How point defects in crystals that contain cobalt compare in change in volume per atom, substitution energy, density of states near the Fermi level and distance to the site's neighbours

The table below lists the change in volume per atom, substitution energy, density of states near the Fermi level and distance to the site's neighbours of 13 point defects in crystals that contain cobalt, all calculated with PBEsol in VASP.

```
crystal     crystal structure                      defect  change in volume (%)  substitution energy (eV)  DOS within 0.4 eV of the Fermi level (states/eV per atom)  mean distance to neighbours (Å)
CoNiSi4                  Pmmn  Cu-doped, cell of 24 atoms                   1.8                      2.27                                                       0.20                           2.3719
CoNi3Si2               Pmc2_1  Sb-doped, cell of 24 atoms                   3.7                      2.18                                                       0.52                           2.5053
CoSi2                fluorite  In-doped, cell of 24 atoms                   3.4                      2.17                                                       0.39                           2.4386
Al6CoCu2Ag               P3m1  Cd-doped, cell of 30 atoms                   2.9                      1.76                                                       0.24                           2.7608
Co9S8                   Fm-3m  Cu-doped, cell of 34 atoms                   2.6                      1.53                                                       0.49                           2.3935
ZrCo2Si2               I4/mmm  Nb-doped, cell of 25 atoms                  -1.1                      1.32                                                       0.57                           2.9314
HfCo2             cubic Laves  Mo-doped, cell of 24 atoms                   2.4                      0.64                                                       1.25                           2.4174
Al7Co                     P-1  Mn-doped, cell of 32 atoms                   0.6                      0.43                                                       0.48                           2.7218
TaNbCo6                 Fm-3m  Zr-doped, cell of 32 atoms                   0.7                      0.36                                                       1.13                           2.5757
Co                      Fd-3m  Ni-doped, cell of 24 atoms                   0.1                      0.32                                                       1.26                           2.6907
Al2CoPt                P4/mmm  Fe-doped, cell of 32 atoms                  -0.1                      0.23                                                       0.42                           2.4757
GaCo3                P6_3/mmc  Ge-doped, cell of 24 atoms                  -0.2                      0.01                                                       1.37                           2.4916
Co2Cu                   P-3m1  Zn-doped, cell of 27 atoms                   0.7                     -0.03                                                       0.88                           2.5018
```

As a rule, though not without exceptions, the substitution energy is higher where the change in volume per atom is larger. Zn-doped Co2Cu and Nb-doped ZrCo2Si2 do not fit the pattern. The change in volume per atom of Zn-doped Co2Cu, 0.7 %, is larger than that of Nb-doped ZrCo2Si2, -1.1 %, but its substitution energy is lower: -0.03 eV versus 1.32 eV. Comparing Cd-doped Al6CoCu2Ag with Cu-doped CoNiSi4 gives one more exception. The larger change in volume per atom belongs to Cd-doped Al6CoCu2Ag, at 2.9 % against 1.8 %, but its substitution energy of 1.76 eV is still lower than the 2.27 eV of Cu-doped CoNiSi4. At the top stands Sb-doped CoNi3Si2, whose change in volume per atom of 3.7 % is the largest in the table. At the other end lies Nb-doped ZrCo2Si2, at -1.1 %. Each defect is neutral, and any atom added or removed is taken from or given to the pure element.